Calculated maximum atomic spin moment and maximum gap near the Fermi level of point defects in crystals that contain oxygen

For 9 point defects in crystals that contain oxygen, the maximum atomic spin moment and maximum gap near the Fermi level are given in the following table. The values were obtained from calculations with PBEsol in GPAW 26.7.0. A different method, r2SCAN, had been used to relax the crystal structures before these calculations were made.

| crystal | crystal structure | defect | max. spin moment of an atom (μB) | max. gap near the Fermi level (eV) |
|---|---|---|---|---|
| SiO2 | C2 | 4.17% N | 0.29 | 4.562 |
| HfSi2SnO8 | I-4m2 | 25% In | 0.06 | 2.218 |
| Y2TaNbO8 | C2 | 6.25% P | 0.26 | 1.280 |
| MgWO4 | P2/c | Nb-doped, cell of 24 atoms | 0.23 | 2.939 |
| TiO2 | P6_222 | 16.7% Br | 0.35 | 3.212 |
| In2Si2O7 | C2/m | As-doped, cell of 44 atoms | 0.28 | 0.584 |
| BeO | P4_2/mnm | Ga-doped, cell of 32 atoms | 0.25 | 4.606 |
| SnSiO4 | Cmmm | 12.5% N | 0.32 | 0.639 |
| CdSnO3 | R-3 | In-doped, cell of 40 atoms | 0.06 | 0.960 |

In this table, maximum atomic spin moment and maximum gap near the Fermi level are not related in any clear way.